Table of maximum atomic spin moment and maximum gap near the Fermi level for 9 point defects in crystals that contain oxygen. The calculations were done in SIESTA 5.4.2 with RPBE. The crystal structures were relaxed beforehand with LDA.

```
crystal     crystal structure                                                                 defect  max. spin moment of an atom (μB)  max. gap near the Fermi level (eV)
LaYO3                  P2_1/m                                           La vacancy, cell of 29 atoms                              0.41                               3.977
Sr3Ca2O5                 C2/m                             Sr vacancy (site 1 of 2), cell of 29 atoms                              0.27                               3.889
LaAlO3                   R-3c                                                                8.33% N                              0.59                               2.565
BaTiO3                   Amm2  Ti vacancy, +2.4% biaxial strain in the (001) plane, cell of 29 atoms                              0.39                               2.520
YInCdO4                   R3m                                           In vacancy, cell of 27 atoms                              0.51                               1.616
SnSiO4                     Pc                                             Al-doped, cell of 24 atoms                              0.45                               1.449
Ba3ZrHf2O9             P4/mmm                                              V-doped, cell of 30 atoms                              0.90                               1.272
KLiMnO2                  C2/m                                           Li vacancy, cell of 29 atoms                              4.20                               0.670
TaNbO5                 Pmn2_1                                                                   5% N                              0.79                               0.357
```

- The maximum atomic spin moment runs from 0.27 μB for the Sr vacancy in Sr3Ca2O5 up to 4.20 μB for the Li vacancy in KLiMnO2.
- Maximum gap near the Fermi level and maximum atomic spin moment tend to move in opposite directions here: where the maximum gap near the Fermi level is larger, the maximum atomic spin moment is mostly smaller.
- Compare LaAlO3 with 8.33% N with Al-doped SnSiO4: maximum gap near the Fermi level is 2.565 eV and 1.449 eV, maximum atomic spin moment is 0.59 μB and 0.45 μB. So LaAlO3 with 8.33% N has the larger maximum gap near the Fermi level but the larger maximum atomic spin moment.